I ran MACE-MPA-0+D3(BJ) calculations in MACE on 14 crystals of three elements, and the table below collects their volume per atom, maximum zone-centre phonon frequency without LO shift and density. I took the mean atomic mass from the formula, not from the calculations.

```
crystal,volume per atom (Å³),"max. phonon at Γ, no LO shift (cm⁻¹)",mean atomic mass (u),density (g/cm³)
HfPt2Se6 (C2/m),22.389,217.99,115.8,8.6
LaSbO4 (Pbcn),15.074,685.87,54.1,6.0
Zr3Ge3N8 (Imm2),12.120,684.17,43.1,5.9
MnReS4 (P-1),17.509,373.47,61.6,5.8
GeSb2O5 (Cmc2_1),14.450,800.71,49.5,5.7
InAgSe2 (I-42d),27.803,204.22,95.2,5.7
AgIO4 (I-42m),16.380,746.31,49.8,5.0
LiCoO2 (R-3m),8.266,557.62,24.5,4.9
Ba2Br2O (Cmmm),30.730,361.08,90.1,4.9
SiSn3S8 (C2/m),21.217,379.33,53.4,4.2
YScN2 (P-4m2),16.119,573.82,40.5,4.2
SrCa2S3 (P-3m1),23.903,312.88,44.0,3.1
MgZnCl4 (C2/m),21.506,307.39,38.6,3.0
KCaF3 (cubic perovskite),17.730,408.19,27.2,2.6
```

GeSb2O5 has the highest maximum zone-centre phonon frequency without LO shift here (800.71 cm⁻¹), while InAgSe2 has the lowest (204.22 cm⁻¹). On the whole, a higher maximum zone-centre phonon frequency without LO shift mostly comes with a smaller volume per atom here. Compare AgIO4 with LiCoO2: AgIO4 has the higher maximum zone-centre phonon frequency without LO shift (746.31 cm⁻¹ versus 557.62 cm⁻¹), but a volume per atom (16.380 Å³) that is larger than that of LiCoO2 (8.266 Å³). A second exception: Ba2Br2O has the higher maximum zone-centre phonon frequency without LO shift (361.08 cm⁻¹ against 217.99 cm⁻¹ for HfPt2Se6), yet its volume per atom is larger (30.730 Å³ against 22.389 Å³). The 5 crystals that contain oxygen have a mean maximum zone-centre phonon frequency without LO shift of 630.32 cm⁻¹. The others average 384.61 cm⁻¹.